# Calculated values of density, mean nearest-neighbour distance and formation energy for crystals that contain aluminium

For 12 crystals that contain aluminium I calculated the density, mean nearest-neighbour distance and formation energy with PBEsol, running the calculations in the unnamed plane-wave code. The results are in the table that follows.

<table>
<tr><th>crystal</th><th>density (g/cm³)</th><th>mean nearest-neighbour distance (Å)</th><th>formation energy (eV/atom)</th></tr>
<tr><td>Be3Al (P-6m2)</td><td>2.077</td><td>2.311</td><td>0.344</td></tr>
<tr><td>Zn2AlAgS4 (I-42m)</td><td>4.099</td><td>2.307</td><td>-0.790</td></tr>
<tr><td>AlCuSeS (I2_12_12_1)</td><td>4.272</td><td>2.303</td><td>-0.714</td></tr>
<tr><td>Al6Ag2AsP3Te4 (Fmm2)</td><td>4.360</td><td>2.499</td><td>-0.373</td></tr>
<tr><td>Al3InO6 (R-3)</td><td>4.789</td><td>1.895</td><td>-2.607</td></tr>
<tr><td>Al3Ga5N8 (I-4m2)</td><td>5.094</td><td>1.910</td><td>-0.905</td></tr>
<tr><td>Al2GaInN4 (Aem2)</td><td>5.180</td><td>1.929</td><td>-0.832</td></tr>
<tr><td>Zn3Al2SnO8 (Cm)</td><td>5.495</td><td>1.924</td><td>-2.072</td></tr>
<tr><td>Al8Cu2AgAu (C222)</td><td>5.632</td><td>2.571</td><td>-0.134</td></tr>
<tr><td>AlGaIn4N6 (P3m1)</td><td>6.358</td><td>2.031</td><td>-0.259</td></tr>
<tr><td>NbAl6W2 (C222)</td><td>7.376</td><td>2.642</td><td>-0.047</td></tr>
<tr><td>Al2AgAu (Pm)</td><td>8.898</td><td>2.627</td><td>-0.255</td></tr>
</table>

Crystals with a larger mean nearest-neighbour distance mostly have a higher formation energy as well. The tendency does not hold for Al2AgAu and Be3Al. The mean nearest-neighbour distance of Al2AgAu is 2.627 Å and that of Be3Al is 2.311 Å, but the formation energy of Al2AgAu, -0.255 eV/atom, is lower than the 0.344 eV/atom of Be3Al. The same kind of exception occurs with Zn2AlAgS4 and AlGaIn4N6. Although Zn2AlAgS4 has a larger mean nearest-neighbour distance (2.307 Å, versus 2.031 Å for AlGaIn4N6), its formation energy is lower, namely -0.790 eV/atom versus -0.259 eV/atom.